The following values of work function and density of states near the Fermi level were obtained by calculation for 12 films with (100) faces. All calculations used PBE as implemented in SIESTA. Before these calculations, the structures were relaxed with PBEsol, which is not the method used here.

```
crystal          crystal structure                    film  work function (eV)  DOS within 0.2 eV of the Fermi level (states/eV per atom)
TiNbSi2Ge2(100)                 C2                   6.4 Å                 4.1                                                       0.56
Cu2AgSn(100)                Pmn2_1                   6.7 Å                 4.5                                                       0.36
Hf5NbN6(100)                  C2/m                  14.2 Å                 3.1                                                       0.48
NbSiAs(100)                 P4/nmm                   7.0 Å                 4.3                                                       0.58
Hf2Pd(100)                       –  8 Å, Pd at the surface                 3.2                                                       0.77
Ni2Cu(100)                  I4/mmm                   4.9 Å                 4.0                                                       1.57
Pt2SiGe(100)                Pmn2_1                   5.4 Å                 4.7                                                       0.44
Hf3C2N(100)                   C2/m                  13.7 Å                 2.8                                                       0.22
Ni2CuSn(100)                  Ama2                   6.4 Å                 4.5                                                       0.67
Nb4CN2(100)                  I-4m2                   4.4 Å                 3.0                                                       0.59
Pd2SiGe(100)                  P2_1                  14.8 Å                 4.5                                                       0.37
InPd3(100)                       –  8 Å, In at the surface                 4.5                                                       0.51
```

A plot of the density of states near the Fermi level against the work function for these crystals would show no clear trend. Of the crystals listed, 3 contain nitrogen. Their mean work function is 3.0 eV, while that of the others is 4.3 eV. The work function ranges from 2.8 eV for Hf3C2N(100) to 4.7 eV for Pt2SiGe(100).